# Band gaps for a set of crystals that contain phosphorus

The entries in the table are the band gaps of 14 crystals that contain phosphorus, computed with PBE+SOC in GPAW. The atomic positions and cell shapes had already been relaxed with PBEsol before the present calculations. The mean atomic mass is simply obtained from the formula, whereas the other values come from the calculations.

| crystal | structure | band gap (eV) | mean atomic mass (u) |
|---|---|---|---|
| TaNbAsP | Imm2 | 0.000 | 94.94 |
| Nb2AsP | Imm2 | 0.000 | 72.93 |
| InBAsP | Pmm2 | 0.000 | 57.88 |
| Ga2SbP3 | I-4m2 | 0.000 | 59.02 |
| Ta2AsP | Imm2 | 0.000 | 116.95 |
| InSbAsP | Pmm2 | 0.000 | 85.62 |
| B3Sb2P | P3m1 | 0.382 | 51.15 |
| CdSnP2 | I-42d | 0.427 | 73.27 |
| BaPCl | Cc | 0.645 | 67.92 |
| Ga3As2P | P6_3mc | 0.739 | 65.00 |
| Al4As3P | P-43m | 1.256 | 45.46 |
| AlIn2P3 | I-4m2 | 1.323 | 58.26 |
| GaP | zinc blende | 1.575 | 50.35 |
| AlGa2P3 | Cm | 1.581 | 43.23 |

The mean atomic mass and the band gap run roughly against each other: a higher mean atomic mass usually comes with a smaller band gap. CdSnP2 and InBAsP show that the rule can fail. The mean atomic mass is higher for CdSnP2 (73.27 u) than for InBAsP (57.88 u), whereas the band gap is larger for CdSnP2 (0.427 eV) than for InBAsP (0.000 eV). Averaged over the 3 crystals that contain aluminium, the band gap is 1.387 eV. For the remaining crystals the mean is 0.343 eV. Although the mean atomic mass is almost equal for B3Sb2P (51.15 u) and GaP (50.35 u), the band gap differs markedly, 0.382 eV against 1.575 eV.